We calculated the volume per atom, elastic constant C11 and shear modulus for 15 crystals that contain gadolinium with PET-OMat-S in UPET. The results are given in the table.

```json
[
  {"crystal": "KGdIr2Se6 (P4/mmm)", "volume per atom (Å³)": 23.83, "C11 (GPa)": 106, "shear modulus (GPa)": 18.27},
  {"crystal": "GdB3C3 (R3m)", "volume per atom (Å³)": 9.97, "C11 (GPa)": 249, "shear modulus (GPa)": 23.64},
  {"crystal": "LaGdCo4 (F-43m)", "volume per atom (Å³)": 15.71, "C11 (GPa)": 105, "shear modulus (GPa)": 8.04},
  {"crystal": "GdZn (CsCl type)", "volume per atom (Å³)": 23.53, "C11 (GPa)": 79, "shear modulus (GPa)": 30.03},
  {"crystal": "GdAgPb (P6_3/mmc)", "volume per atom (Å³)": 25.51, "C11 (GPa)": 114, "shear modulus (GPa)": 29.17},
  {"crystal": "GdPt5 (P6/mmm)", "volume per atom (Å³)": 18.47, "C11 (GPa)": 265, "shear modulus (GPa)": 76.93},
  {"crystal": "LaGdB8C4 (I4/mmm)", "volume per atom (Å³)": 9.32, "C11 (GPa)": 279, "shear modulus (GPa)": 81.12},
  {"crystal": "GdHf2Ge2 (I4/mmm)", "volume per atom (Å³)": 21.79, "C11 (GPa)": 104, "shear modulus (GPa)": 35.40},
  {"crystal": "GdYPt2Bi2 (R3m)", "volume per atom (Å³)": 25.80, "C11 (GPa)": 140, "shear modulus (GPa)": 41.14},
  {"crystal": "GdNiSi (P4/nmm)", "volume per atom (Å³)": 18.09, "C11 (GPa)": 155, "shear modulus (GPa)": 45.43},
  {"crystal": "GdYSb2 (R-3m)", "volume per atom (Å³)": 30.39, "C11 (GPa)": 94, "shear modulus (GPa)": 30.17},
  {"crystal": "Gd3AlGe (Pm-3m)", "volume per atom (Å³)": 31.76, "C11 (GPa)": 172, "shear modulus (GPa)": 54.56},
  {"crystal": "GdY (R-3m)", "volume per atom (Å³)": 32.62, "C11 (GPa)": 62, "shear modulus (GPa)": 15.77},
  {"crystal": "Gd3SbC (Pm-3m)", "volume per atom (Å³)": 24.05, "C11 (GPa)": 166, "shear modulus (GPa)": 49.72},
  {"crystal": "GdCo2GeSn (I4mm)", "volume per atom (Å³)": 18.02, "C11 (GPa)": 148, "shear modulus (GPa)": 49.41}
]
```

Crystals with a higher elastic constant C11 mostly had a higher shear modulus as well, though the tendency was not strict. For GdB3C3 compared with GdYPt2Bi2, the tendency was reversed. The elastic constant C11 was 249 GPa against 140 GPa, while the shear modulus was 23.64 GPa against 41.14 GPa, so GdB3C3 had the higher elastic constant C11 and still the lower shear modulus. Likewise, KGdIr2Se6 did not follow the pattern. Its elastic constant C11 was 106 GPa, higher than the 79 GPa of GdZn, while its shear modulus was 18.27 GPa and thus lower than the 30.03 GPa found for GdZn.